Listed: 8 films that contain oxygen, with their electron affinity, minimum direct gap and ionisation energy from optB88-vdW calculations in SIESTA 5.4.2. The crystal structures were relaxed beforehand with PBE.

```
crystal	crystal structure	film	electron affinity (eV)	minimum direct gap (eV)	ionisation energy (eV)
BaLaGaO4(100)	I4mm	6.0 Å	2.9	1.4	3.990
Ta2O5(010)	Cmmm	13.1 Å	4.8	1.9	5.692
Li2Nb2SeO5(10-11)	–	9 Å, Se at the surface	4.7	2.1	6.699
BaWO4(001)	I4_1/a	12.9 Å	2.4	4.4	6.788
Li2Nb2SO5(10-11)	–	9 Å, S at the surface	4.5	2.4	6.893
LiNbO3(10-11)	–	9 Å, O at the surface	3.8	3.7	7.373
ZrGeO4(001)	I4_1/a	10.7 Å	4.1	3.5	7.567
HfTiO4(001)	C2/m	6.5 Å	4.7	3.8	8.531
```

In most cases, the crystal with the larger minimum direct gap also has the higher ionisation energy. This does not hold for BaWO4(001) and ZrGeO4(001). The minimum direct gap of BaWO4(001), 4.4 eV, exceeds the 3.5 eV of ZrGeO4(001), but the ionisation energy of BaWO4(001) is lower: 6.788 eV against 7.567 eV. Range of the minimum direct gap: from 1.4 eV for BaLaGaO4(100) to 4.4 eV for BaWO4(001).